**A table of density of states near the Fermi level, formation energy, density and volume per atom for crystals of four elements**

Using VASP 6.6.1 with r2SCAN, the density of states near the Fermi level, formation energy, density and volume per atom of 12 crystals of four elements were calculated, and they are listed in the following table.

| crystal | structure | DOS within 0.2 eV of the Fermi level (states/eV per atom) | formation energy (eV/atom) | density (g/cm³) | volume per atom (Å³) |
|---|---|---|---|---|---|
| Ta3V3C2N | P3 | 0.410 | −0.7426 | 11.08 | 12.214 |
| Ti6AlSnC2 | Fm-3m | 0.691 | −0.6852 | 5.11 | 14.839 |
| MgAl2GeC | P3m1 | 0.121 | 0.0759 | 3.53 | 15.314 |
| Mg4PbBi2P2 | P4/mmm | 0.559 | −0.2611 | 5.24 | 27.608 |
| HfNi2PtSi4 | Pm | 0.384 | −0.4847 | 8.70 | 14.398 |
| TaVSi2As2 | P4mm | 0.226 | −0.4944 | 7.98 | 15.194 |
| CoCu2PbSe4 | I-42m | 0.335 | −0.3131 | 6.31 | 23.330 |
| NiAgPt2Si4 | Pm | 0.306 | −0.3243 | 9.41 | 14.752 |
| K2PbBrF6 | Fm-3m | 0.879 | −2.0659 | 3.54 | 22.498 |
| In2AuSn2Sb | R3m | 0.390 | −0.0234 | 7.85 | 27.718 |
| TaMoCN | P3m1 | 0.252 | −0.5131 | 11.73 | 10.720 |
| NiPd2PtSi4 | Pm | 0.262 | −0.5335 | 8.48 | 14.168 |

The volume per atom of In2AuSn2Sb, 27.718 Å³, is the largest value in the table, and that of TaMoCN, 10.720 Å³, is the smallest. Crystals with a higher density mostly have a smaller volume per atom. The tendency does not hold for In2AuSn2Sb and MgAl2GeC. Although the density of In2AuSn2Sb is higher (7.85 g/cm³ against 3.53 g/cm³), its volume per atom is larger (27.718 Å³ against 15.314 Å³). Although the atoms of In2AuSn2Sb take up more room than those of MgAl2GeC, In2AuSn2Sb has the higher density. The reason is the mean atomic mass, which is 131 u for In2AuSn2Sb and only 33 u for MgAl2GeC. The comparison of Mg4PbBi2P2 and K2PbBrF6 gives one more exception. For Mg4PbBi2P2, the density is 5.24 g/cm³ and the volume per atom is 27.608 Å³, while for K2PbBrF6 they are 3.54 g/cm³ and 22.498 Å³, so here the higher density comes with a volume per atom that is larger. Density is the mean atomic mass divided by the volume per atom. For Mg4PbBi2P2 the mean atomic mass is 87 u, against 48 u for K2PbBrF6, and this outweighs the larger volume per atom of Mg4PbBi2P2, which is therefore the denser crystal. Although MgAl2GeC and K2PbBrF6 are close in density (3.53 g/cm³ against 3.54 g/cm³), their volumes per atom are clearly apart: 15.314 Å³ for MgAl2GeC and 22.498 Å³ for K2PbBrF6. For the 3 crystals that contain lead, the mean volume per atom comes to 24.479 Å³. The remaining crystals have a mean of 15.480 Å³.

Not all of these crystals are known to be makeable, since some exist only on paper, and calculations of this kind do not settle the question.